The table below lists the mean nearest-neighbour distance and density of 21 crystals that contain arsenic. All values were calculated with PBEsol in the unnamed code. Calculations of this kind say nothing about whether each of these crystals can be made, and some of them exist only on paper.

```
crystal        structure  mean nearest-neighbour distance (Å)  density (g/cm³)
AlAsN2O               Cc                                1.739              3.5
CoAs2O6            P-31m                                1.874              5.7
LaFeAsO           P4/nmm                                2.324              7.1
Ga6AsP5             P3m1                                2.359              4.4
BeSnAs2              R3m                                2.378              5.2
AlGaAsP             P3m1                                2.386              3.9
GaNiPdAs          Pmn2_1                                2.394              8.8
ZnAlAsSe             R3m                                2.427              4.5
Al4GaAs5             R3m                                2.455              4.0
Sc2In2As3N        I4/mmm                                2.463              6.0
AlGa2InSb2AsP         Cm                                2.486              5.0
Mo3As2P            P-62c                                2.494              8.5
Ga3InSbAs3            Cm                                2.497              5.5
Zn2Pb2As3P           R3m                                2.506              6.5
MgSnAsP              R3m                                2.515              3.9
GeSn2As4          P2_1/m                                2.541              4.9
Mg3AsP             P-42m                                2.611              2.7
SrNiAgAs2          I-4m2                                2.670              7.0
SrSiAs                R3                                2.676              4.2
Hf3As2              C2/m                                2.679             12.0
Na3As           P6_3/mmc                                2.937              2.4
```

The largest mean nearest-neighbour distance belongs to Na3As (2.937 Å), and the smallest to AlAsN2O (1.739 Å). For this set of crystals, there is no clear link between the density and the mean nearest-neighbour distance.